## Table of mean nearest-neighbour distance and formation energy: crystals that contain strontium

Using MACE, the mean nearest-neighbour distance and formation energy of 15 crystals that contain strontium were calculated with MACE-MPA-0. The results are set out in the table below. The mean atomic mass is not a result of the calculations. It follows directly from the chemical formula.

| crystal | mean atomic mass (u) | mean nearest-neighbour distance (Å) | formation energy (eV/atom) |
|---|---|---|---|
| Sr2H3NO6 (P-62m) | 24.02 | 1.35 | -1.73 |
| SrHfAl2O6 (Imm2) | 41.61 | 1.97 | -3.20 |
| SrNbAl2O6 (P4/mmm) | 33.05 | 1.99 | -2.66 |
| Sr2ScRuO6 (C2/m) | 41.73 | 2.10 | -2.62 |
| Sr2NbAlO6 (P4/mmm) | 39.11 | 2.11 | -3.05 |
| Sr3HfGeO7 (I4mm) | 52.16 | 2.12 | -2.94 |
| Sr4MgTi3O10 (I-4m2) | 37.69 | 2.13 | -2.92 |
| SrSnO3 (Imma) | 50.87 | 2.17 | -2.38 |
| Sr2ZrRuO6 (Pmm2) | 46.35 | 2.18 | -2.62 |
| Sr2ZrRuO6 (P4/mmm) | 46.35 | 2.18 | -2.62 |
| BaSrCuO3 (Pmmn) | 56.08 | 2.19 | -2.14 |
| Ba3SrSn2O8 (Amm2) | 61.79 | 2.24 | -2.48 |
| SrTi2SnS6 (P4/mmm) | 49.44 | 2.56 | -1.09 |
| Sr2TaAlSe6 (C2/m) | 85.70 | 2.66 | -1.15 |
| BaSrO2 (P-6m2) | 64.24 | 2.67 | -2.66 |

On the whole, the mean atomic mass is higher where the mean nearest-neighbour distance is larger, though the tendency is not without exceptions. An exception is Sr2ZrRuO6 (Pmm2): its mean nearest-neighbour distance is larger than that of Sr3HfGeO7 (2.18 Å against 2.12 Å), yet its mean atomic mass is lower (46.35 u against 52.16 u). Looking down the column for mean nearest-neighbour distance, we find the largest value for BaSrO2 (2.67 Å) and the smallest for Sr2H3NO6 (1.35 Å).